**Mean nearest-neighbour distance and surface energy of films with (001) faces: calculated values**

For 9 films with (001) faces, the mean nearest-neighbour distance and surface energy were calculated with PBEsol, using VASP 6.6.1, and are listed below.

```
crystal,crystal structure,film,mean nearest-neighbour distance (Å),surface energy (J/m²)
CoIr(001),C2/m,4.3 Å,2.43,3.3
TaNi3(001),Pmmn,4.5 Å,2.45,2.9
TiCu(001),P4/nmm,5.8 Å,2.55,2.9
HfTiO4(001),P2_1,15.1 Å,1.97,2.5
Sb3N5(001),Cmcm,5.2 Å,2.01,1.9
Al9Pt2(001),P2_1/c,13.2 Å,2.52,1.5
ZrNb2CN2(001),I4/mmm,6.7 Å,2.16,1.4
CdO(001),rock salt,11.7 Å,2.35,0.7
RbF(001),rock salt,8.4 Å,2.78,0.2
```

No consistent trend connects the mean nearest-neighbour distance with the surface energy here. A similar mean nearest-neighbour distance does not imply a similar surface energy: TiCu(001) has 2.55 Å and 2.9 J/m², Al9Pt2(001) has 2.52 Å and 1.5 J/m².